### Calculated ionisation energy, minimum direct gap and electron affinity for films that contain antimony

The table listed the ionisation energy, minimum direct gap and electron affinity of 10 films that contain antimony, calculated with r2SCAN in VASP. The crystal structures had been relaxed beforehand with LDA.

| crystal | crystal structure | film | ionisation energy (eV) | minimum direct gap (eV) | electron affinity (eV) |
|---|---|---|---|---|---|
| In5Sb3P2(110) | – | 11 Å, P at the surface | 4.9 | 0.609 | 4.3 |
| In5Sb3As2(110) | – | 11 Å, As at the surface | 4.8 | 0.771 | 4.1 |
| CdSb(010) | Pbca | 12.2 Å | 4.6 | 0.927 | 3.9 |
| In3SbAsP(100) | Imm2 | 8.6 Å | 4.9 | 1.016 | 3.8 |
| InSb(110) | – | 11 Å, Sb at the surface | 4.7 | 1.025 | 3.9 |
| Sb4Te3S3(010) | C2/m | 8.1 Å | 5.0 | 1.038 | 4.0 |
| AlGa2Sb3(11-20) | P3m1 | 8.6 Å | 4.8 | 1.315 | 4.0 |
| Al5InSb6(10-10) | P31m | 19.6 Å | 5.0 | 1.399 | 3.9 |
| AlSb(110) | zinc blende | 10.8 Å | 5.1 | 1.406 | 4.4 |
| Si15Sb2N18(0001) | – | 7 Å, Sb at the surface | 5.4 | 1.813 | 3.6 |

Crystals with a larger minimum direct gap tended to have a higher ionisation energy as well. An exception was InSb(110): its minimum direct gap of 1.025 eV was larger than the 0.609 eV of In5Sb3P2(110), yet its ionisation energy, 4.7 eV, was lower than that of In5Sb3P2(110), 4.9 eV. The tendency did not hold for AlGa2Sb3(11-20) and In3SbAsP(100) either. Of the two, AlGa2Sb3(11-20) had the larger minimum direct gap (1.315 eV, against 1.016 eV for In3SbAsP(100)), and yet the ionisation energy of AlGa2Sb3(11-20), 4.8 eV, was lower than the 4.9 eV of In3SbAsP(100).